**Density, mean nearest-neighbour distance and phonon-limited electron mobility at 300 K of crystals that contain magnesium**

Calculations with r2SCAN in VASP give the density, mean nearest-neighbour distance and phonon-limited electron mobility at 300 K shown here. The set holds 8 crystals that contain magnesium. Mobilities combine HSE06 bands (VASP) with GGA electron–phonon couplings (Quantum ESPRESSO). The calculations do not give the mean atomic mass. It follows directly from the formula.

```
crystal      structure  mean atomic mass (u)  density (g/cm³)  mean nearest-neighbour distance (Å)  electron mobility at 300 K (cm²/(V s))
MgO          NiAs type                    20             3.57                               2.1095                                   291.7
BaMg2As2         P-3m1                    67             4.11                               2.8308                                    77.3
SrMg2P2          P-3m1                    40             2.84                               2.7039                                    87.6
MgZn2O3          P-3m1                    34             5.85                               2.1169                                   266.8
Mg2TeSe          P-4m2                    64             3.56                               2.6467                                   288.4
Mg2Si     antifluorite                    26             2.01                               2.7400                                   548.5
MgO          rock salt                    20             3.63                               2.0975                                   317.2
BaMg2P2          P-3m1                    50             3.27                               2.7542                                    79.3
```

Compare the two ends. Mg2Si shows the highest phonon-limited electron mobility at 300 K, 548.5 cm²/(V s). BaMg2As2 shows the lowest phonon-limited electron mobility at 300 K, 77.3 cm²/(V s). Phonon-limited electron mobility at 300 K and mean atomic mass tend to move in opposite directions. Where the phonon-limited electron mobility at 300 K is higher, the mean atomic mass is mostly lower. Mg2TeSe goes against this. Its phonon-limited electron mobility at 300 K is higher than that of SrMg2P2, 288.4 cm²/(V s) against 87.6 cm²/(V s). Yet its mean atomic mass is higher: 64 u against 40 u. MgO (NiAs type) and Mg2TeSe have nearly the same phonon-limited electron mobility at 300 K, 291.7 cm²/(V s) and 288.4 cm²/(V s). Their mean atomic mass differs clearly: 20 u against 64 u.